Below are the degree of spin polarisation near the Fermi level, density of states near the Fermi level and maximum atomic spin moment of 14 crystals that contain cobalt. These were computed, not measured. We used r2SCAN+rVV10 as run in the unnamed code. A prior relaxation with PBEsol supplied the crystal structures. The mean atomic mass in the table followed directly from each formula.

| crystal | structure | degree of spin polarisation (%) | DOS within 0.2 eV of the Fermi level (states/eV per atom) | mean atomic mass (u) | max. spin moment of an atom (μB) |
|---|---|---|---|---|---|
| GdCo5 | P6/mmm | 77.5 | 1.189 | 75.3 | 6.8 |
| CoNiRu | P2_1/m | 12.1 | 1.038 | 72.9 | 1.8 |
| Co2Ni2PdPt | P3m1 | 71.1 | 1.006 | 89.5 | 2.1 |
| CoRu | P3m1 | 13.0 | 0.923 | 80.0 | 1.8 |
| La2Co3 | Cmce | 28.0 | 0.880 | 90.9 | 1.3 |
| MnFe4Co5 | P2/m | 59.3 | 0.861 | 57.3 | 2.9 |
| CoAgMo6 | Pm-3 | 14.5 | 0.804 | 92.8 | 1.8 |
| Co2Cu | P2/m | 59.6 | 0.659 | 60.5 | 2.0 |
| Co3Cu3Sn2 | R3m | 45.6 | 0.522 | 75.6 | 1.9 |
| CaCo2P2 | I4/mmm | 22.8 | 0.453 | 44.0 | 0.7 |
| CoPdSi | Amm2 | 48.5 | 0.403 | 64.5 | 1.4 |
| Li4In2CoAu | R3m | 24.5 | 0.391 | 64.2 | 1.8 |
| MnCo2Si | Heusler | 99.5 | 0.276 | 50.2 | 3.1 |
| Co4Si3Ge | Pm | 1.4 | 0.264 | 49.1 | 0.6 |

The largest maximum atomic spin moment belonged to GdCo5. It came to 6.8 μB. The smallest belonged to Co4Si3Ge, at 0.6 μB. We saw a tendency in the table. Where the maximum atomic spin moment was larger, the degree of spin polarisation near the Fermi level was mostly higher too. The tendency failed for CoNiRu and La2Co3. CoNiRu had a larger maximum atomic spin moment (1.8 μB against 1.3 μB). But its degree of spin polarisation near the Fermi level of 12.1 % was lower than the 28.0 % of La2Co3.